## Computed volume per atom and density for crystals of space group Pc

The table lists the volume per atom and density of 9 crystals of space group Pc, calculated with PET-MAD-S 1.6 in UPET. The mean atomic mass was not a calculated result but followed from the formula.

| crystal | mean atomic mass (u) | volume per atom (Å³) | density (g/cm³) |
|---|---|---|---|
| ZrTiO4 | 33.85 | 11.0 | 5.124 |
| ZrWS4 | 67.22 | 19.1 | 5.840 |
| ZrWSe4 | 98.49 | 22.3 | 7.349 |
| Ru2SnSeS2 | 77.32 | 17.9 | 7.172 |
| ZrWTe4 | 130.91 | 27.9 | 7.791 |
| LuTaO4 | 69.99 | 12.1 | 9.629 |
| ZrWO4 | 56.51 | 11.1 | 8.490 |
| Nb2AsN | 68.69 | 15.3 | 7.435 |
| MgZnSi2N4 | 25.24 | 10.5 | 4.010 |

As a tendency, crystals with a larger volume per atom also showed a higher mean atomic mass. This did not hold for ZrWS4 and LuTaO4. ZrWS4 had a larger volume per atom (19.1 Å³, against 12.1 Å³ for LuTaO4), and yet its mean atomic mass was lower: 67.22 u against 69.99 u. The smallest volume per atom in the table belonged to MgZnSi2N4 (10.5 Å³), the largest to ZrWTe4 (27.9 Å³).